# Calculated density of states near the Fermi level and mean nearest-neighbour distance of crystals that contain titanium

For 13 crystals that contain titanium, the table lists density of states near the Fermi level and mean nearest-neighbour distance. These are calculated values, obtained with vdW-DF3-opt2 in Quantum ESPRESSO 7.5. I worked out the mean atomic mass from each formula, so it isn't a product of the calculations.

```
crystal,DOS within 0.2 eV of the Fermi level (states/eV per atom),mean nearest-neighbour distance (Å),mean atomic mass (u)
Ti4CN3 (Cmmm),0.4,2.116,31
Ti3C2 (P-3m1),0.6,2.096,34
TiS2 (rutile),0.1,2.365,37
TiNb2SiC4 (P3m1),0.5,2.000,39
Ti3MoSi2 (Fmm2),0.8,2.553,49
TiTaMoC3 (P3m1),0.4,2.180,60
ZrTi3Ge2 (I4mm),1.0,2.682,63
Ti3NbGe2 (I4mm),0.8,2.627,64
Ti3Mo2 (R-3m),1.3,2.637,67
Ti2In (P6_3/mmc),1.3,2.756,70
ZrTiSe4 (P2/m),0.2,2.594,76
Ti3TaGe2 (I4mm),0.7,2.621,78
TiAlPt2 (P4/mmm),0.7,2.679,116
```

In most cases a larger mean nearest-neighbour distance goes with a higher density of states near the Fermi level, although there are exceptions. The trend breaks down for TiS2 and TiNb2SiC4. Although TiS2 has the larger mean nearest-neighbour distance of the two (2.365 Å and 2.000 Å), its density of states near the Fermi level is lower than that of TiNb2SiC4 (0.1 states/eV per atom and 0.5 states/eV per atom). With a mean nearest-neighbour distance of 2.627 Å, Ti3NbGe2 is very close to Ti3Mo2 at 2.637 Å. Their density of states near the Fermi level is another matter, at 0.8 states/eV per atom and 1.3 states/eV per atom respectively.